# Boron interstitials and their calculated maximum shift of a host atom, defect formation energy and density of states near the Fermi level

We used VASP with r2SCAN to calculate the maximum shift of a host atom, defect formation energy and density of states near the Fermi level of 12 boron interstitials, and the table summarizes what came out.

| crystal | crystal structure | defect | max. shift of a host atom (Å) | defect formation energy (eV) | DOS within 0.4 eV of the Fermi level (states/eV per atom) |
|---|---|---|---|---|---|
| SiP2 | Pa-3 | B interstitial, cell of 25 atoms | 0.8 | 1.550 | 0.089 |
| YB6 | Pm-3m | B interstitial, cell of 29 atoms | 0.6 | 4.382 | 0.092 |
| ZrB2 | P6/mmm | B interstitial, cell of 25 atoms | 0.7 | 6.324 | 0.149 |
| AlPt | P2_13 | B interstitial, cell of 33 atoms | 0.3 | 2.819 | 0.178 |
| Al3Pd2 | P-3m1 | B interstitial, cell of 31 atoms | 0.3 | 2.730 | 0.244 |
| HfSi | Pnma | B interstitial, cell of 33 atoms | 0.3 | 1.861 | 0.291 |
| TiNbC2 | P4/mmm | B interstitial, cell of 33 atoms | 0.3 | 2.762 | 0.314 |
| BaAl9Fe2 | P6/mmm | B interstitial, cell of 25 atoms | 0.5 | 1.031 | 0.340 |
| Ge | Pm-3m | B interstitial, cell of 33 atoms | 0.1 | 2.073 | 0.418 |
| HfTiMo2N2 | Pm | B interstitial, cell of 25 atoms | 0.2 | 0.587 | 0.442 |
| Ba3N | P6_3/mcm | B interstitial, cell of 25 atoms | 1.1 | 0.392 | 0.825 |
| Ni | fcc | B interstitial, cell of 28 atoms | 0.1 | 0.662 | 1.191 |

The density of states near the Fermi level tends to run against the defect formation energy, being lower for most crystals whose defect formation energy is higher. A counterexample is the B interstitial in TiNbC2, whose defect formation energy (2.762 eV) is higher than that of the B interstitial in SiP2 (1.550 eV) but whose density of states near the Fermi level (0.314 states/eV per atom) is higher than the value for the B interstitial in SiP2 (0.089 states/eV per atom). At one end of the range sits the B interstitial in Ni, whose density of states near the Fermi level is 1.191 states/eV per atom, and at the other end sits the B interstitial in SiP2, with 0.089 states/eV per atom. All defects are taken as neutral, with energies referred to atoms exchanged with the pure elements.